## Degree of spin polarisation near the Fermi level, volume per atom, formation energy and density of crystals that contain titanium

The table below lists the degree of spin polarisation near the Fermi level, volume per atom, formation energy and density of 15 crystals that contain titanium, all calculated with r2SCAN in VASP 6.6.1.

```
crystal     structure  degree of spin polarisation (%)  volume per atom (Å³)  formation energy (eV/atom)  density (g/cm³)
Ti2Cu5AgW2       P4mm                             8.92                  14.1                       0.135             10.4
Ti2Cu3         I4/mmm                            18.07                  13.7                      -0.094              6.9
TiCu2            Cmcm                             3.09                  13.1                      -0.105              7.4
Ti3Cu4         I4/mmm                             8.59                  13.8                      -0.140              6.9
TiAl3Co3W        R-3m                            31.99                  13.4                      -0.169              7.6
Ti2AlCu        P4/mmm                            12.33                  15.1                      -0.252              5.1
TiAl          WC type                            31.37                  16.5                      -0.272              3.8
Sr2TiRuO6      P4/mmm                            88.35                  12.1                      -2.781              5.8
TiBO3            R-3c                           100.00                   9.4                      -2.872              3.8
Sc2TiInO6          R3                           100.00                  11.8                      -3.140              4.9
TiAlO3            R3c                           100.00                   9.5                      -3.163              4.3
LaTiO3           P3m1                           100.00                  13.2                      -3.187              5.9
Y2TiAlO6       P4/mmm                            64.41                  10.8                      -3.401              5.4
La3TiO6         P-62m                            80.45                  20.2                      -3.408              4.6
Y3TiO6          P-62m                            82.05                  17.1                      -3.480              4.0
```

If we order the crystals by formation energy, the degree of spin polarisation near the Fermi level mostly decreases along the list, so a higher formation energy tends to come with a lower degree of spin polarisation near the Fermi level. TiBO3 and La3TiO6 go against this tendency. TiBO3 has the higher formation energy (-2.872 eV/atom against -3.408 eV/atom), yet its degree of spin polarisation near the Fermi level is higher: 100.00 % against 80.45 %. For the 8 crystals that contain oxygen, the degree of spin polarisation near the Fermi level averages 89.41 %, whereas the remaining crystals have a mean of 16.34 %.